Calculations with MACE-MPA-0, run in MACE, supply the lattice parameter c, Debye temperature and maximum zone-centre phonon frequency without LO shift of the 9 crystals of space group I-42m that contain sulfur in the table. The calculations say nothing about whether each of these crystals can be made, and some remain purely on paper.

```
crystal    c (Å)  elastic Debye temperature (K)  max. phonon at Γ, no LO shift (cm⁻¹)
KAg2PS4     8.62                         208.82                                   458
KNa2PS4     8.30                         246.11                                   498
Mg2InAgS4  11.35                         247.16                                   313
TiMnCu2S4  10.58                         269.32                                   371
Li2MnSnS4  11.22                         286.21                                   372
Mg2AlAgS4  10.77                         300.04                                   407
KLi2PS4     8.31                         328.12                                   499
Mg2AlCuS4  10.98                         361.07                                   402
GaCu2BS4   10.41                         377.55                                   539
```

Mg2InAgS4 has the lowest maximum zone-centre phonon frequency without LO shift of the set and GaCu2BS4 the highest, with 313 cm⁻¹ and 539 cm⁻¹. As a rule, the crystals with the larger lattice parameter c show the lower maximum zone-centre phonon frequency without LO shift.

Compare Mg2AlCuS4 with TiMnCu2S4: the lattice parameter c of Mg2AlCuS4, 10.98 Å, exceeds that of TiMnCu2S4, 10.58 Å, yet the maximum zone-centre phonon frequency without LO shift of Mg2AlCuS4, 402 cm⁻¹, is higher than the 371 cm⁻¹ of TiMnCu2S4. The 3 crystals that contain potassium have a mean maximum zone-centre phonon frequency without LO shift of 485 cm⁻¹, the others one of 401 cm⁻¹.